# Calculated minimum optical phonon frequency, maximum zone-centre phonon frequency without LO shift, density of states near the Fermi level and lattice parameter a across crystals of space group I-4m2 that contain carbon

Covered here: 6 crystals of space group I-4m2 that contain carbon, each with its minimum optical phonon frequency, maximum zone-centre phonon frequency without LO shift, density of states near the Fermi level and lattice parameter a as calculated by PBE in the unnamed plane-wave code.

```
crystal   min. optical phonon at Γ (cm⁻¹)  max. phonon at Γ, no LO shift (cm⁻¹)  DOS within 0.2 eV of the Fermi level (states/eV per atom)   a (Å)
Si3GeC2                               121                                 711.5                                                       0.20  3.2817
GePb3C2                                36                                 447.3                                                       0.25  3.9423
GeSn3C2                                61                                 518.1                                                       0.12  3.8466
ZrZnAgC2                               31                                 605.2                                                       0.44  4.0572
Ti2Mo2CN                              124                                 733.9                                                       0.82  4.2372
WMoC                                  127                                 742.5                                                       0.42  4.3057
```

WMoC has the largest lattice parameter a in the table, at 4.3057 Å, and Si3GeC2 the smallest, at 3.2817 Å. Lattice parameter a and density of states near the Fermi level tend to rise together here: where the lattice parameter a is larger, the density of states near the Fermi level is usually higher too. For GeSn3C2 (lattice parameter a 3.8466 Å, density of states near the Fermi level 0.12 states/eV per atom) and Si3GeC2 (lattice parameter a 3.2817 Å, density of states near the Fermi level 0.20 states/eV per atom), the tendency fails: the larger lattice parameter a belongs to GeSn3C2, yet its density of states near the Fermi level is lower. Averaged over the 3 crystals that contain germanium, the lattice parameter a is 3.6902 Å. For the rest, it is 4.2000 Å.